Using GPAW 26.7.0 and r2SCAN, the estimated Vickers hardness and Debye temperature were calculated for 11 crystals of four elements, as listed in the table below.

```json
[
  {"crystal": "Al2Ga2AsP3 (Amm2)", "estimated Vickers hardness (GPa)": 8, "elastic Debye temperature (K)": 455.25},
  {"crystal": "Ga3InAsP3 (P3m1)", "estimated Vickers hardness (GPa)": 7, "elastic Debye temperature (K)": 372.82},
  {"crystal": "AlGa2SbP2 (P3m1)", "estimated Vickers hardness (GPa)": 7, "elastic Debye temperature (K)": 383.01},
  {"crystal": "AlGa3SbAs3 (R3m)", "estimated Vickers hardness (GPa)": 6, "elastic Debye temperature (K)": 333.90},
  {"crystal": "Al2Ga2SbAs3 (Cmm2)", "estimated Vickers hardness (GPa)": 6, "elastic Debye temperature (K)": 344.68},
  {"crystal": "AlGaSbP (Pmm2)", "estimated Vickers hardness (GPa)": 6, "elastic Debye temperature (K)": 357.34},
  {"crystal": "Al3GaSbAs3 (R3m)", "estimated Vickers hardness (GPa)": 6, "elastic Debye temperature (K)": 357.26},
  {"crystal": "AlInAsP (P3m1)", "estimated Vickers hardness (GPa)": 6, "elastic Debye temperature (K)": 341.40},
  {"crystal": "Al3GaSb2As2 (Pm)", "estimated Vickers hardness (GPa)": 6, "elastic Debye temperature (K)": 327.92},
  {"crystal": "Ga3InSb3As (P3m1)", "estimated Vickers hardness (GPa)": 5, "elastic Debye temperature (K)": 253.42},
  {"crystal": "AlInSbAs (P3m1)", "estimated Vickers hardness (GPa)": 5, "elastic Debye temperature (K)": 268.67}
]
```

A higher estimated Vickers hardness tends to come with a higher Debye temperature in this table. The 5 crystals that contain phosphorus have a mean Debye temperature of 381.96 K, the others one of 314.31 K. The highest Debye temperature belongs to Al2Ga2AsP3, and the lowest to Ga3InSb3As.